We calculated the band gap and shear modulus of 13 crystals of space group Pm with PBEsol, using the unnamed code. The results are given in the table.

```
crystal,band gap (eV),shear modulus (GPa)
Ba2SrPbI2Cl2F4,3.813,15.4
Li6AsPO8,4.719,39.9
Si3Ge2PbN8,1.307,72.4
GaIn2B5N8,0.849,73.8
AlGa5As3PN2,0.000,46.7
AlGaIn2P4,1.120,38.6
Ge3Sn3N8,0.701,47.7
Al2Cu2S3O,0.685,35.8
Al6Sb3As2P,0.527,33.9
GaInAsP,0.344,36.2
Gd3YSc4O12,3.352,85.2
SiGeSn4N8,0.825,42.2
Mg8TeSeS6,1.952,16.1
```

The shear modulus shows no clear trend with the band gap. For the 5 crystals that contain nitrogen, the mean shear modulus is 56.6 GPa, against 37.6 GPa for the rest. The shear modulus is highest for Gd3YSc4O12 and lowest for Ba2SrPbI2Cl2F4.